### Computed band gap, elastic constant C13 and net spin moment per atom for crystals of space group P-3m1 that contain oxygen

For 8 crystals of space group P-3m1 that contain oxygen, the table lists the band gap, elastic constant C13 and net spin moment per atom as computed with PBEsol. I ran all calculations in the unnamed code.

```
crystal     band gap (eV)  C13 (GPa)  net moment per atom (μB)
Gd2O3               2.978       99.4                      2.80
Sr2MnSiO6           1.335       17.2                      0.30
Sr2MnSnO6           1.320       19.2                      0.30
Sr2MnGeO6           1.310       24.1                      0.30
Sr2MnPbO6           0.363       19.2                      0.30
Sr3Zr2RuO9          0.000      127.7                      0.13
Ce2GdO3             0.000      120.4                      1.11
Sr3Ti2RuO9          0.000      125.0                      0.13
```

- I find the highest elastic constant C13 for Sr3Zr2RuO9 and the lowest for Sr2MnSiO6, at 127.7 GPa and 17.2 GPa respectively.
- As a rule, though not without exceptions, the crystals with a larger band gap are those whose elastic constant C13 is lower.
- Compare Gd2O3 and Sr2MnPbO6. The band gap of Gd2O3 is larger (2.978 eV against 0.363 eV), but its elastic constant C13 is higher (99.4 GPa against 19.2 GPa), contrary to the tendency.

Band gaps calculated with PBEsol are usually smaller than measured ones. Some of these crystals exist only on paper, and calculations like mine do not show whether all of them can be made.